The table lists the work function and density of states near the Fermi level of 19 films with (100) faces, all calculated with WC in GPAW. Before these calculations, all structures were relaxed with a different method, PBE.

```json
[
  {"crystal": "TiSi(100)", "crystal structure": "Pnma", "film": "13.1 Å", "work function (eV)": 2.9, "DOS within 0.2 eV of the Fermi level (states/eV per atom)": 0.55},
  {"crystal": "ZrTiSi2(100)", "crystal structure": "–", "film": "8 Å, Ti at the surface", "work function (eV)": 3.8, "DOS within 0.2 eV of the Fermi level (states/eV per atom)": 0.60},
  {"crystal": "NbMo(100)", "crystal structure": "Cmmm", "film": "6.5 Å", "work function (eV)": 3.8, "DOS within 0.2 eV of the Fermi level (states/eV per atom)": 1.94},
  {"crystal": "AlWBi(100)", "crystal structure": "I4mm", "film": "8.8 Å", "work function (eV)": 3.9, "DOS within 0.2 eV of the Fermi level (states/eV per atom)": 0.55},
  {"crystal": "ZrInCuBi(100)", "crystal structure": "P4/nmm", "film": "6.3 Å", "work function (eV)": 4.1, "DOS within 0.2 eV of the Fermi level (states/eV per atom)": 0.62},
  {"crystal": "InBi(100)", "crystal structure": "P4/nmm", "film": "14.9 Å", "work function (eV)": 4.1, "DOS within 0.2 eV of the Fermi level (states/eV per atom)": 0.44},
  {"crystal": "TiGe2(100)", "crystal structure": "Fddd", "film": "3.8 Å", "work function (eV)": 4.1, "DOS within 0.2 eV of the Fermi level (states/eV per atom)": 0.70},
  {"crystal": "Rh3Ge2Sb(100)", "crystal structure": "–", "film": "9 Å, Sb at the surface", "work function (eV)": 4.5, "DOS within 0.2 eV of the Fermi level (states/eV per atom)": 0.75},
  {"crystal": "InPd2Sb(100)", "crystal structure": "–", "film": "8 Å, In at the surface", "work function (eV)": 4.5, "DOS within 0.2 eV of the Fermi level (states/eV per atom)": 0.45},
  {"crystal": "ZrTe(100)", "crystal structure": "Pnma", "film": "11.1 Å", "work function (eV)": 4.6, "DOS within 0.2 eV of the Fermi level (states/eV per atom)": 0.81},
  {"crystal": "CoNiSiGe(100)", "crystal structure": "P2_1", "film": "9.1 Å", "work function (eV)": 4.6, "DOS within 0.2 eV of the Fermi level (states/eV per atom)": 0.54},
  {"crystal": "NiCu6(100)", "crystal structure": "C2/m", "film": "8.4 Å", "work function (eV)": 4.7, "DOS within 0.2 eV of the Fermi level (states/eV per atom)": 0.45},
  {"crystal": "WAs2(100)", "crystal structure": "C2/m", "film": "16.0 Å", "work function (eV)": 4.7, "DOS within 0.2 eV of the Fermi level (states/eV per atom)": 0.58},
  {"crystal": "NiIrSiGe(100)", "crystal structure": "Pmn2_1", "film": "3.5 Å", "work function (eV)": 4.7, "DOS within 0.2 eV of the Fermi level (states/eV per atom)": 0.56},
  {"crystal": "Ni2SiGe(100)", "crystal structure": "Pmn2_1", "film": "10.2 Å", "work function (eV)": 4.7, "DOS within 0.2 eV of the Fermi level (states/eV per atom)": 0.39},
  {"crystal": "WSi2(100)", "crystal structure": "I4/mmm", "film": "8.1 Å", "work function (eV)": 5.0, "DOS within 0.2 eV of the Fermi level (states/eV per atom)": 0.57},
  {"crystal": "Pd2Pt2Ru(100)", "crystal structure": "–", "film": "8 Å, Ru at the surface", "work function (eV)": 5.0, "DOS within 0.2 eV of the Fermi level (states/eV per atom)": 1.58},
  {"crystal": "Pd3Pt2(100)", "crystal structure": "–", "film": "8 Å, Pd at the surface", "work function (eV)": 5.3, "DOS within 0.2 eV of the Fermi level (states/eV per atom)": 2.03},
  {"crystal": "Au5Pt(100)", "crystal structure": "C2/m", "film": "21.2 Å", "work function (eV)": 5.3, "DOS within 0.2 eV of the Fermi level (states/eV per atom)": 0.38}
]
```

Across the table, the density of states near the Fermi level and the work function vary without a clear connection. Crystals that contain palladium (3 in the table) reach a mean density of states near the Fermi level of 1.35 states/eV per atom, compared with 0.65 states/eV per atom for the rest. At the top of the density of states near the Fermi level range stands Pd3Pt2(100) with 2.03 states/eV per atom. At the bottom stands Au5Pt(100) with 0.38 states/eV per atom. A similar density of states near the Fermi level does not guarantee a similar work function. TiSi(100) and NiIrSiGe(100) have densities of states near the Fermi level of 0.55 states/eV per atom and 0.56 states/eV per atom but work functions of 2.9 eV and 4.7 eV.